# Effective electron mass and band gap for a set of crystals that contain oxygen

Below are the effective electron mass and band gap of 8 crystals that contain oxygen. The values are results of MS2 calculations carried out with VASP. The geometries were taken from earlier relaxations with PBE. The column of mean atomic mass is derived from the formula of each crystal rather than calculated.

\begin{tabular}{lrrr}
\hline
crystal & electron mass (mₑ) & band gap (eV) & mean atomic mass (u) \\
\hline
TiSnPb2O6 (Amm2) & 0.38 & 2.148 & 67.7 \\
NaLaSO (P4/nmm) & 0.52 & 3.591 & 52.5 \\
La2ScAlO6 (P4/mmm) & 0.56 & 3.128 & 44.6 \\
La2LuAlO6 (P4/mmm) & 0.59 & 2.448 & 57.6 \\
Ba2Bi2O5 (P2\_1/c) & 0.65 & 2.140 & 85.8 \\
LuTaPb2O6 (R3) & 1.01 & 1.780 & 86.6 \\
ScAlO3 (I4/mcm) & 1.21 & 3.147 & 24.0 \\
GdScO3 (Pnma) & 3.18 & 4.011 & 50.0 \\
\hline
\end{tabular}

The values show no clear connection between effective electron mass and mean atomic mass.